Calculated band gap, electron affinity and ionisation energy of films that contain tin

The table below lists the calculated band gap, electron affinity and ionisation energy of 9 films that contain tin, obtained with r2SCAN+D3(BJ) in VASP 6.6.1. The structures used here come from a prior relaxation with PBEsol.

| crystal | crystal structure | film | band gap (eV) | electron affinity (eV) | ionisation energy (eV) |
|---|---|---|---|---|---|
| Sn3PbO8(010) | Cmmm | 10.3 Å | 0.50 | 6.991 | 7.49 |
| SnSiO4(010) | Cmmm | 12.9 Å | 2.03 | 5.555 | 7.59 |
| Ag3SnP7(010) | P2_1/m | 11.0 Å | 0.24 | 4.999 | 5.24 |
| SnS2(110) | I-42d | 12.2 Å | 1.89 | 4.861 | 6.76 |
| MgSnN2(11-20) | R3m | 6.8 Å | 0.64 | 4.628 | 5.27 |
| SiGeSn(001) | C2/m | 16.0 Å, H-capped | 0.80 | 3.897 | 4.70 |
| SiGeSn2(11-20) | R3m | 6.4 Å, H-capped | 1.45 | 3.346 | 4.80 |
| NaSnN(11-20) | P6_3mc | 5.0 Å | 0.63 | 3.199 | 3.83 |
| Ba2SnO4(001) | I4/mmm | 19.9 Å | 3.08 | 0.832 | 3.91 |

Among these crystals, Sn3PbO8(010) has the largest electron affinity at 6.991 eV, while Ba2SnO4(001) has the smallest at 0.832 eV. Broadly, crystals with a larger electron affinity also tend to have a higher ionisation energy. Not every crystal follows this pattern. Compare Sn3PbO8(010) and SnSiO4(010), whose electron affinity values are 6.991 eV and 5.555 eV, respectively. Although the electron affinity of Sn3PbO8(010) is larger, its ionisation energy (7.49 eV) is lower than that of SnSiO4(010) (7.59 eV).